Data set of crystals of space group I4mm that contain germanium: product of resistivity and mean free path and volume per atom

This table lists the product of resistivity and mean free path and volume per atom of 10 crystals of space group I4mm that contain germanium. All values were calculated with r2SCAN in the unnamed plane-wave code.

| crystal | resistivity × mean free path (×10⁻¹⁶ Ω m²) | volume per atom (Å³) |
|---|---|---|
| SrPdGe3 | 15.5 | 20.7 |
| SrNiGe3 | 15.9 | 19.0 |
| SrRhGe3 | 18.9 | 20.1 |
| SrIrGe3 | 19.7 | 20.3 |
| BaAuSi2Ge | 19.8 | 21.5 |
| LaRhGe3 | 19.8 | 19.9 |
| BaCuGe3 | 22.2 | 21.2 |
| BaIn2AuGe | 22.3 | 26.0 |
| BaAl2AuGe | 23.4 | 22.5 |
| SrMg2InGe | 25.0 | 25.5 |

Across the table, a larger product of resistivity and mean free path tends to go with a larger volume per atom. Compare LaRhGe3 with SrPdGe3. Although LaRhGe3 has the larger product of resistivity and mean free path (19.8 ×10⁻¹⁶ Ω m², against 15.5 ×10⁻¹⁶ Ω m²), its volume per atom of 19.9 Å³ is smaller than the 20.7 Å³ of SrPdGe3. The mean volume per atom is 23.3 Å³ among the 3 crystals that contain gold and 21.0 Å³ among the others.